Table 1 lists the densities of 10 crystals of space group P-3m1 that contain antimony, calculated at the PBE level with VASP. The column of mean atomic masses follows from the composition alone and required no calculation.

```
crystal     mean atomic mass (u)  density (g/cm³)
In2AuSb2                  134.03            8.636
Zn2CdSb2                   97.34            6.491
Ag3Bi2SbO6                 79.94            8.488
NbMnSb2                    97.84            7.633
SrSn2Sb2                  113.71            5.472
GeSnSb2                   108.72            6.592
MnCrSb2                    87.61            7.227
GeSn3Sb4                  114.47            6.624
Mg2CdSb2                   80.91            4.876
NiAgSb2                   102.52            8.073
```

The mean atomic mass and the density do not appear to be related in any systematic way here.